The table below lists work function and surface energy for 13 films with (010) faces. All values were calculated with PBE in SIESTA 5.4.2.

```
crystal,crystal structure,film,work function (eV),surface energy (J/m²)
In8CuAu(010),C222,17.9 Å,3.68,0.4
AuPtSn8(010),C222,17.6 Å,3.88,0.4
CrAs(010),Pnma,3.6 Å,5.04,0.8
IrMoO5(010),Amm2,5.9 Å,5.30,0.8
Si5GeC2(010),Cm,7.1 Å,4.24,0.9
BaScSiGe(010),Amm2,4.3 Å,2.40,1.1
TaWO4(010),Cmmm,14.2 Å,4.85,1.2
HfTi2N3(010),Immm,6.5 Å,2.51,1.4
NiPdSiGe(010),Pmc2_1,12.1 Å,4.12,1.4
CoNiSiGe(010),Pmc2_1,17.7 Å,3.96,2.0
TiMo(010),Cmmm,16.4 Å,4.06,2.3
HfPdSi(010),Pnma,5.8 Å,4.07,2.3
FeNi(010),Cmmm,21.5 Å,4.16,2.6
```

The work function hardly differs between NiPdSiGe(010) and TiMo(010) (4.12 eV and 4.06 eV). The surface energy does: 1.4 J/m² for NiPdSiGe(010), 2.3 J/m² for TiMo(010). Sorting by work function doesn't bring the surface energy into any clear order.